Minimum direct gaps for a set of crystals of space group C2/m

We report the minimum direct gaps of 9 crystals of space group C2/m, calculated at the r2SCAN+D3(BJ) level with VASP 6.6.1. We used structures previously relaxed at the PBE+D3(BJ) level. The mean atomic mass is not a calculated result but follows directly from the formula.

```
crystal  mean atomic mass (u)  minimum direct gap (eV)
BiSbSe3                113.53                    0.347
CdPTe3                 105.24                    0.792
InS                     73.44                    1.840
AgSbCl4                 61.91                    1.916
ZnPS3                   38.51                    2.784
CdHgCl4                 75.80                    3.014
LiBiCl4                 59.62                    3.450
LiGaCl4                 36.41                    3.803
AlCl3                   33.33                    5.892
```

- The minimum direct gap is largest for AlCl3 (5.892 eV) and smallest for BiSbSe3 (0.347 eV).
- As a general tendency, the minimum direct gap is smaller in crystals whose mean atomic mass is higher.
- The trend does not hold for CdHgCl4 and AgSbCl4. Although CdHgCl4 has the higher mean atomic mass (75.80 u versus 61.91 u), its minimum direct gap of 3.014 eV is larger than the 1.916 eV of AgSbCl4.
- For the 5 crystals that contain chlorine, the minimum direct gap averages 3.615 eV. The other crystals average 1.441 eV.